Calculated ionisation energy, band gap and electron affinity of films that contain hafnium

Listed below are the ionisation energy, band gap and electron affinity of 10 films that contain hafnium. The numbers come from calculations with PBE as the method and SIESTA as the code. All calculations start from structures that were relaxed earlier with PBEsol.

```
crystal,crystal structure,film,ionisation energy (eV),band gap (eV),electron affinity (eV)
HfGeO4(100),I-4m2,5.7 Å,6.27,2.55,3.72
HfO2(010),P2_1/c,7.7 Å,3.50,2.23,1.27
Li2HfF6(10-10),P-31m,17.2 Å,8.65,7.63,1.02
HfGeTe4(110),Cmc2_1,11.5 Å,4.66,0.56,4.10
KLaHf2O6(100),I-42m,8.5 Å,5.61,3.62,1.99
SrHfO3(100),I4/mcm,5.7 Å,4.87,3.98,0.89
ZrHfO4(100),P2_1,10.1 Å,6.92,3.38,3.53
BaSrHf2O6(100),I-42m,11.6 Å,5.54,3.77,1.76
Sr2HfTiO6(100),I4/m,11.2 Å,5.99,3.05,2.94
BaHfTe3(100),Pnma,12.0 Å,4.95,0.59,4.36
```

As a rule, where the band gap is larger, the electron affinity is smaller. ZrHfO4(100) and HfO2(010) go against this tendency: ZrHfO4(100) has the larger band gap (3.38 eV against 2.23 eV), yet its electron affinity is larger, 3.53 eV against 1.27 eV.